**Defect formation energy and maximum shift of a host atom for a set of point defects in crystals that contain scandium**

The defect formation energy and maximum shift of a host atom in the following table are calculated values. They were obtained with MACE-MPA-0 in MACE 0.3.16 for 16 point defects in crystals that contain scandium.

| crystal | crystal structure | defect | defect formation energy (eV) | max. shift of a host atom (Å) |
|---|---|---|---|---|
| ScTaMo4 | F-43m | Mo vacancy, cell of 23 atoms | 2.3 | 0.07 |
| MgScB4 | Pmmm | Mg vacancy, cell of 23 atoms | 2.3 | 0.06 |
| ScCoTe | P-43m | Co-on-Sc antisite (4-fold site), cell of 24 atoms | 2.7 | 0.20 |
| ScInN2 | R-3m | In-on-Sc antisite, cell of 28 atoms | 4.5 | 0.05 |
| Sc4AlN5 | R-3m | Al vacancy, cell of 39 atoms | 6.8 | 0.14 |
| Sc2Te2Se | P-6m2 | Sc vacancy (3-fold site), cell of 34 atoms | 2.4 | 0.31 |
| ScSb | rock salt | Sb vacancy, cell of 31 atoms | 2.7 | 0.10 |
| ScRuP | P-62m | P vacancy (next to 3 Ru and 6 Sc), cell of 26 atoms | 3.9 | 0.13 |
| ScTaZnRe | F-43m | Zn vacancy, cell of 31 atoms | 1.5 | 0.12 |
| ScGa2InO6 | P-3m1 | Ga vacancy, cell of 29 atoms | 8.7 | 0.18 |
| CaScPt4 | F-43m | Sc-on-Pt antisite, cell of 24 atoms | -0.2 | 0.29 |
| Y2ScAlN4 | R-3m | Sc vacancy, cell of 31 atoms | 8.4 | 0.16 |
| ScAl4InN6 | P3m1 | Sc-on-Al antisite (site 3 of 4), cell of 36 atoms | -0.3 | 0.17 |
| Y2ScInN4 | I4/mmm | In vacancy, cell of 31 atoms | 3.2 | 0.14 |
| MgSc2Se4 | spinel | Sc vacancy, cell of 27 atoms | 6.0 | 0.83 |
| Sc2Ni2SnTe | R3m | Sc vacancy (site 1 of 2), cell of 23 atoms | 2.6 | 0.09 |

With 8.7 eV, the defect formation energy of the Ga vacancy in ScGa2InO6 is the highest in this table. The defect formation energy of the Sc-on-Al antisite in ScAl4InN6, -0.3 eV, is the lowest. No clear connection between the maximum shift of a host atom and the defect formation energy can be seen in this table.

Each defect is neutral. Atoms added or removed are exchanged with the pure elements, and the energies are given on that basis.